## Computed density, formation energy and volume per atom for a set of crystals of four elements

Calculated values of the density, formation energy and volume per atom are presented for 11 crystals of four elements. The calculations were carried out with GPAW at the PBEsol level. The column for mean atomic mass is taken from the formula and is not a result of the calculations.

```
crystal,structure,mean atomic mass (u),density (g/cm³),formation energy (eV/atom),volume per atom (Å³)
Ti6VSiC4,P-6m2,34.5,4.814,-0.72,11.9
LiZnFe2As2,Pmma,55.6,6.626,-0.30,13.9
Si5Ge2SnC4,P3m1,37.7,4.399,0.36,14.2
Zr2Al12WMo,Pmmm,49.1,5.116,-0.34,15.9
ZrTaNbGa9,Cm,82.7,8.610,-0.39,16.0
InCuTeO,Pmm2,80.5,6.573,-0.42,20.3
Ge2Sn2Se3S5,Cm,65.0,4.841,-0.31,22.3
BaAgTeF,P4/nmm,97.9,6.780,-1.96,24.0
CaCd2BiAs,P3m1,109.8,6.890,-0.43,26.5
RbCd2AsSe,I-4m2,92.8,4.690,-0.39,32.9
Cs2CdHgBr6,Fm-3m,105.8,5.237,-1.27,33.6
```

- A larger volume per atom is, for the most part, accompanied by a higher mean atomic mass.
- One exception is Ge2Sn2Se3S5 relative to ZrTaNbGa9. The volume per atom is 22.3 Å³ for Ge2Sn2Se3S5 and 16.0 Å³ for ZrTaNbGa9, but the mean atomic mass of Ge2Sn2Se3S5, 65.0 u, is lower than the 82.7 u of ZrTaNbGa9.
- The 3 crystals that contain cadmium have a mean volume per atom of 31.0 Å³, compared with 17.3 Å³ for the remainder.

Whether all of these crystals can actually be prepared is not addressed by calculations of this type, and several exist only in theory.